## Results for crystals that contain silicon: elastic constant C12, shear modulus and Fermi velocity

The table lists the elastic constant C12, shear modulus and Fermi velocity of 8 crystals that contain silicon, which I calculated with PBEsol in the unnamed plane-wave code.

| crystal | C12 (GPa) | shear modulus (GPa) | mean Fermi velocity (×10⁵ m/s) |
|---|---|---|---|
| TaSiN2 (P3m1) | 154 | 133.7 | 2.08 |
| NbWSiC (P3m1) | 224 | 97.7 | 2.97 |
| NbNiSi (half-Heusler) | 143 | 77.5 | 3.16 |
| ZrVSiC (P4/mmm) | 193 | 89.1 | 3.19 |
| ZrMoSi2 (R-3m) | 102 | 43.3 | 3.49 |
| TaSiC2 (R-3m) | 172 | 183.7 | 6.71 |
| Cd2Si (antifluorite) | 53 | 17.5 | 9.39 |
| Zn2Si (antifluorite) | 72 | 24.3 | 10.06 |

The elastic constant C12 ranges from 53 GPa for Cd2Si to 224 GPa for NbWSiC. As a tendency, I see a higher elastic constant C12 in the crystals whose shear modulus is higher. An exception to this tendency: TaSiN2 has a shear modulus of 133.7 GPa, above the 89.1 GPa of ZrVSiC, but its elastic constant C12 (154 GPa) is lower than that of ZrVSiC (193 GPa).